# Calculated minimum direct gaps of crystals that contain silicon

The table summarizes PBE0 results from VASP for the minimum direct gaps of 10 crystals that contain silicon. The structures used here come from a prior relaxation with PBE. The mean atomic mass is included for reference. It follows from the formula and is not an outcome of the calculations.

| crystal | structure | minimum direct gap (eV) | mean atomic mass (u) |
|---|---|---|---|
| Si2GeO6 | C2 | 7.453 | 24.98 |
| Sc2SiGeO7 | Cm | 7.274 | 27.51 |
| TiSi2O6 | C2 | 6.734 | 22.23 |
| HfSiO4 | P-42_1m | 5.605 | 45.10 |
| TiSi4GeN8 | I-4 | 4.720 | 24.64 |
| Si4GePbN8 | I-4 | 3.993 | 36.02 |
| Si3Ge | P-4m2 | 1.936 | 39.22 |
| Si3Ge | Cm | 1.655 | 39.22 |
| Si3Ge7 | R3m | 1.637 | 59.27 |
| Si6GeSn | R3m | 1.375 | 44.98 |

- There is a general trend for the mean atomic mass to be lower where the minimum direct gap is larger.
- Still, there are departures from the trend, such as HfSiO4 and Si3Ge (P-4m2). Here HfSiO4 has the larger minimum direct gap, at 5.605 eV against 1.936 eV, while its mean atomic mass is higher, at 45.10 u against 39.22 u.
- Si3Ge (Cm) and Si3Ge7 have nearly the same minimum direct gap (1.655 eV and 1.637 eV), yet their mean atomic mass values differ clearly, at 39.22 u and 59.27 u.

Whether each of these crystals can be made is not something calculations like these reveal. Some of them exist only on paper.